Results for crystals that contain oxygen: band gap and effective electron mass

Calculated values of band gap and effective electron mass follow for 9 crystals that contain oxygen. Method: WC. Program: SIESTA 5.4.2. Before these calculations, each structure was relaxed using PBEsol.

| crystal | structure | band gap (eV) | electron mass (mₑ) |
|---|---|---|---|
| MnCr2O4 | I4_1md | 1.185 | 1.1 |
| NbVIn2O8 | P2 | 2.134 | 2.1 |
| BaTiO3 | Amm2 | 2.044 | 0.7 |
| BaSrZr2O6 | Fm-3m | 3.136 | 0.5 |
| SrSn2PbO6 | I-42m | 1.371 | 0.4 |
| Nb2O5 | C2/c | 2.467 | 1.2 |
| ZrHfPb2O6 | I4mm | 2.123 | 0.3 |
| ZrGeO4 | P4/nbm | 3.509 | 1.0 |
| BaGe3SnO9 | P-6c2 | 2.887 | 0.4 |

At the top of the range in band gap stands ZrGeO4, with 3.509 eV. At the bottom stands MnCr2O4, with 1.185 eV. Knowing the effective electron mass of a crystal in this table says little about its band gap. The 3 crystals that contain zirconium have a mean band gap of 2.923 eV. The others average 2.015 eV.